# Table of lattice parameter a and band gap for crystals of space group F-43m

Listed in this table are 7 crystals of space group F-43m, together with their lattice parameter a and band gap. All values were calculated with r2SCAN+D3(BJ)-ATM using the unnamed plane-wave code.

| crystal | a (Å) | band gap (eV) |
|---|---|---|
| TiSiO4 | 7.8819 | 4.60 |
| Ag8S3O | 10.4376 | 1.45 |
| HfSiO4 | 8.1906 | 5.35 |
| HfGeO4 | 8.4473 | 5.19 |
| Ga8Sb7P | 12.0492 | 0.00 |
| ZrSiO4 | 8.2342 | 5.45 |
| Ga8SbP7 | 11.0384 | 1.19 |

Taken as a whole, the table shows a smaller lattice parameter a for crystals whose band gap is larger. An exception is found in ZrSiO4 and TiSiO4. The band gap of ZrSiO4 is larger (5.45 eV against 4.60 eV), but its lattice parameter a, at 8.2342 Å, is larger than that of TiSiO4, at 7.8819 Å. The largest band gap in the table belongs to ZrSiO4 (5.45 eV). The smallest is that of Ga8Sb7P (0.00 eV).